# Crystals of space group P-6m2: mean nearest-neighbour distance and density

The mean nearest-neighbour distance and density shown for these 13 crystals of space group P-6m2 come from PBEsol calculations run in VASP.

\begin{tabular}{lrr}
\hline
crystal & mean nearest-neighbour distance (Å) & density (g/cm³) \\
\hline
MoN2 & 1.6198 & 7.4 \\
Sc2AgGeN4 & 2.0324 & 5.3 \\
WMo2N3 & 2.1563 & 11.6 \\
La2Be3As4 & 2.3695 & 4.7 \\
Fe2SiGe & 2.3770 & 6.7 \\
Ni4PtGe & 2.3954 & 11.7 \\
MgScInC & 2.4837 & 4.4 \\
Cu7Au & 2.5434 & 10.9 \\
Ca2Ag2TeC & 2.6655 & 5.6 \\
Y8Bi3SbS6 & 2.7974 & 5.6 \\
ScTi6Mo & 2.8470 & 5.2 \\
KNa5P2 & 2.8803 & 1.8 \\
ZrHf4Al3 & 2.9713 & 9.4 \\
\hline
\end{tabular}

No clear link between the mean nearest-neighbour distance and the density appears in these data. Ni4PtGe has the highest density in the table (11.7 g/cm³). The lowest belongs to KNa5P2 (1.8 g/cm³). The calculations do not establish that each of these crystals can be made, and some exist only on paper.